The table below gives the ionisation energy, minimum direct gap and electron affinity of 8 films that contain oxygen, calculated with TM in VASP 6.6.1. For the structures themselves, I relied on an earlier relaxation with HSE06.

```
crystal,crystal structure,film,ionisation energy (eV),minimum direct gap (eV),electron affinity (eV)
ScZrTaO6(100),P4_2nm,4.8 Å,7.680,4.042,3.69
SrTa2O6(11-20),P-31m,10.6 Å,7.551,4.249,3.30
GaBiTeO6(11-20),P312,5.2 Å,7.228,2.585,4.64
ZnSiO3(11-20),R-3,9.5 Å,7.124,3.040,4.08
NbGaO4(001),P2/c,7.4 Å,6.740,2.834,3.92
HfO2(110),P2_1/c,3.6 Å,6.566,3.971,2.66
Ga2O3(010),Pbcn,5.0 Å,6.522,1.432,5.09
CaSnO3(10-11),R-3,4.5 Å,4.548,1.955,2.70
```

At 4.249 eV, the minimum direct gap of SrTa2O6(11-20) is the largest in the table. That of Ga2O3(010), at 1.432 eV, is the smallest. The ionisation energy and the minimum direct gap tend to rise together: crystals with a higher ionisation energy mostly show a larger minimum direct gap. This does not hold for GaBiTeO6(11-20) and HfO2(110). The ionisation energy of GaBiTeO6(11-20) is higher, at 7.228 eV against 6.566 eV, but its minimum direct gap is smaller, at 2.585 eV against 3.971 eV. For HfO2(110) and Ga2O3(010), the ionisation energy hardly differs (6.566 eV against 6.522 eV), while the minimum direct gap differs clearly (3.971 eV against 1.432 eV).